The table below lists the maximum shift of a host atom, defect formation energy, density of states near the Fermi level and outward shift of the neighbours of 8 point defects in crystals that contain copper. All values were calculated with PBEsol in VASP.

| crystal | crystal structure | defect | max. shift of a host atom (Å) | defect formation energy (eV) | DOS within 0.4 eV of the Fermi level (states/eV per atom) | mean outward shift of neighbours (Å) |
|---|---|---|---|---|---|---|
| MgCuSb | I-4m2 | Cu-on-Sb antisite, −1.5% biaxial strain in the (001) plane, cell of 24 atoms | 0.126 | 1.6 | 0.2 | -0.002 |
| Al3CuPt | P3m1 | Cu-on-Al antisite (next to 6 Al, 3 Cu and 2 Pt), cell of 30 atoms | 0.123 | 0.5 | 0.2 | -0.031 |
| MgCu | P4mm | Cu vacancy (13-fold site), cell of 23 atoms | 0.196 | 0.9 | 0.3 | -0.061 |
| Mg6CuSb | Amm2 | Cu-on-Sb antisite, cell of 32 atoms | 0.307 | 0.9 | 0.4 | -0.168 |
| Al4CoCu | P4/mmm | Co-on-Al antisite, cell of 24 atoms | 0.559 | 0.2 | 0.5 | -0.198 |
| KCu4Se3 | P4/mmm | K vacancy, cell of 31 atoms | 0.021 | 2.2 | 0.5 | 0.000 |
| Cu7Ir | P4/mmm | Cu vacancy (site 2 of 4), cell of 31 atoms | 0.070 | 1.8 | 0.6 | -0.033 |
| Ta2AlCu | Pmmm | Ta-on-Cu antisite, cell of 32 atoms | 0.042 | 0.2 | 0.6 | 0.029 |

The maximum shift of a host atom and the outward shift of the neighbours tend to move in opposite directions here: a larger maximum shift of a host atom usually comes with a smaller outward shift of the neighbours. The trend does not hold for the Cu-on-Sb antisite in MgCuSb and the Cu vacancy in Cu7Ir. The maximum shift of a host atom is 0.126 Å for the Cu-on-Sb antisite in MgCuSb and 0.070 Å for the Cu vacancy in Cu7Ir, while the outward shift of the neighbours is -0.002 Å and -0.033 Å respectively, so the outward shift of the neighbours of the Cu-on-Sb antisite in MgCuSb is larger.